### Crystals that contain strontium: formation energy, longitudinal speed of sound and Young's modulus

Below are the formation energy, longitudinal speed of sound and Young's modulus of 15 crystals that contain strontium. They come from PET-OMat-S calculations in UPET 0.3.1.

| crystal | formation energy (eV/atom) | longitudinal speed of sound (km/s) | Young's modulus (GPa) |
|---|---|---|---|
| K5Sr2Bi3 (I4/mmm) | -0.528 | 2.6 | 21 |
| Sr2MgCd3Bi2Sb2 (Cm) | -0.482 | 2.9 | 39 |
| BaSrSn (half-Heusler) | -0.580 | 3.0 | 29 |
| SrCa (R-3m) | 0.025 | 3.1 | 16 |
| SrAg2S2 (I4_1/amd) | -0.919 | 3.4 | 41 |
| SrEuSiGe3 (Imm2) | -0.477 | 3.7 | 58 |
| SrGaSi (Pmna) | -0.416 | 4.5 | 73 |
| SrCu2S2 (I4/mmm) | -0.906 | 4.6 | 73 |
| SrGaSi (Pmma) | -0.432 | 4.7 | 82 |
| SrLiGaP2 (I-4m2) | -0.782 | 4.9 | 68 |
| Sr6AlGaN6 (P-6) | -0.765 | 5.0 | 90 |
| SrCuH3 (cubic perovskite) | -0.320 | 5.0 | 102 |
| SrSi2 (P4_132) | -0.343 | 5.4 | 77 |
| SrCaH4 (Pmn2_1) | -0.559 | 5.4 | 72 |
| SrMgZnN2 (P2/c) | -0.535 | 6.4 | 172 |

- The highest Young's modulus in the table belongs to SrMgZnN2 (172 GPa). The lowest Young's modulus belongs to SrCa (16 GPa).
- In most cases, a higher Young's modulus goes with a higher longitudinal speed of sound.
- SrGaSi (Pmma) and SrCaH4 go against this trend. The Young's modulus of SrGaSi (Pmma) is higher (82 GPa against 72 GPa). Yet its longitudinal speed of sound is lower: 4.7 km/s against 5.4 km/s.